**Computed formation energy, maximum zone-centre phonon frequency without LO shift and Young's modulus of crystals of three elements**

Listed below are 14 crystals of three elements together with their formation energy, maximum zone-centre phonon frequency without LO shift and Young's modulus. These quantities were computed with PET-MAD-S 1.6, and the calculations were run in UPET 0.3.1.

| crystal | formation energy (eV/atom) | max. phonon at Γ, no LO shift (cm⁻¹) | Young's modulus (GPa) |
|---|---|---|---|
| GaBiN2 (P4/mmm) | 0.669 | 284.1 | 216.08 |
| Li2AlIn (Heusler) | −0.200 | 350.2 | 57.47 |
| AlCuTe2 (R-3m) | −0.202 | 267.2 | 57.68 |
| PtSnTe4 (Imma) | −0.278 | 171.4 | 39.65 |
| Si2PbN4 (Pm) | −0.280 | 1010.8 | 188.49 |
| LaAlHg2 (Heusler) | −0.397 | 147.7 | 25.07 |
| HfW3N4 (C2/m) | −0.629 | 621.1 | 475.22 |
| Zn4Te3Se (P-43m) | −0.650 | 189.1 | 63.44 |
| HfNb3Si4 (Pm) | −0.720 | 453.9 | 272.77 |
| Mg3Zn5Te8 (Pm) | −0.768 | 286.3 | 48.11 |
| ZrAlPd (Imma) | −0.777 | 413.1 | 210.03 |
| HfCuN2 (P3m1) | −0.818 | 705.9 | 187.37 |
| Lu4As3P (Pm-3m) | −1.750 | 246.7 | 166.68 |
| Cs2ClF (R-3m) | −2.547 | 180.4 | 22.90 |

Of all the entries, GaBiN2 shows the highest formation energy (0.669 eV/atom), while Cs2ClF shows the lowest formation energy (−2.547 eV/atom). In the present set, the formation energy offers no clear indication of the Young's modulus.